# A computational survey of outward shift of the neighbours, maximum shift of a host atom and defect formation energy in point defects in crystals that contain tellurium

Calculated values of the outward shift of the neighbours, maximum shift of a host atom and defect formation energy are presented for 20 point defects in crystals that contain tellurium. The calculations were carried out with SevenNet at the SevenNet-l3i5 level.

| crystal | crystal structure | defect | mean outward shift of neighbours (Å) | max. shift of a host atom (Å) | defect formation energy (eV) |
|---|---|---|---|---|---|
| MnBi2Te4 | – | Te vacancy (next to 3 Mn), sheet, cell of 27 atoms | 0.30 | 0.30 | 1.20 |
| CdPbTe2 | – | Te-on-Cd antisite, sheet, cell of 36 atoms | 0.23 | 0.63 | 1.11 |
| Zn5TeSeS3 | R3m | Te-on-S antisite (site 2 of 3), cell of 30 atoms | 0.22 | 0.23 | 0.89 |
| Sb2Te2Se | – | Se vacancy, sheet, cell of 34 atoms | 0.21 | 0.24 | 0.59 |
| ScSbTe2Se | – | Sb-on-Sc antisite, sheet, cell of 35 atoms | 0.19 | 0.21 | 2.57 |
| Pt2TeSe3 | – | Pt vacancy (next to 3 Se and 3 Te), sheet, cell of 23 atoms | 0.11 | 1.14 | 1.81 |
| Zn3Te2Se | Cmc2_1 | Te-on-Se antisite, cell of 24 atoms | 0.11 | 0.14 | 0.48 |
| BiSb3Te6 | Cm | Sb vacancy (site 2 of 3), cell of 29 atoms | 0.10 | 0.79 | 1.11 |
| AgAuTe4 | P2/c | Ag-on-Au antisite, cell of 24 atoms | 0.09 | 0.10 | 0.26 |
| GeTe | R3m | Te-on-Ge antisite, cell of 32 atoms | 0.07 | 0.12 | 0.39 |
| Mg3TeC | Pm-3m | C vacancy, cell of 39 atoms | 0.05 | 0.05 | 0.77 |
| GeSb2Te4 | R-3m | Ge vacancy, cell of 27 atoms | 0.01 | 0.18 | 1.10 |
| SnPb4TeSe4 | R3m | Se-on-Pb antisite (site 3 of 4), cell of 30 atoms | −0.01 | 0.44 | 1.84 |
| Zn4Te2SeS | Cm | Zn-on-S antisite, cell of 32 atoms | −0.03 | 0.27 | 2.79 |
| LaMg2Te3F | P-6m2 | Mg vacancy, +1.6% biaxial strain in the (0001) plane, cell of 27 atoms | −0.03 | 0.17 | 2.16 |
| GaInTeSe | – | Se-on-Te antisite, sheet, cell of 36 atoms | −0.06 | 0.08 | −0.39 |
| Cd2TeSe | C222 | Se vacancy (site 2 of 2), cell of 23 atoms | −0.21 | 1.42 | 2.67 |
| MgTe | wurtzite | Mg vacancy, cell of 35 atoms | −0.23 | 0.24 | 0.48 |
| CdHgTeSe | Pmm2 | Se vacancy, cell of 31 atoms | −0.30 | 1.10 | 1.92 |
| NbWTe4 | – | Te vacancy (next to 1 Nb and 2 W), sheet, cell of 35 atoms | −0.39 | 0.68 | 1.85 |

For the crystals listed, knowledge of the defect formation energy gives little indication of the outward shift of the neighbours. Despite an almost identical defect formation energy, at 1.84 eV for the Se-on-Pb antisite in SnPb4TeSe4 and 1.85 eV for the Te vacancy in NbWTe4, the two crystals differ markedly in outward shift of the neighbours: −0.01 Å against −0.39 Å.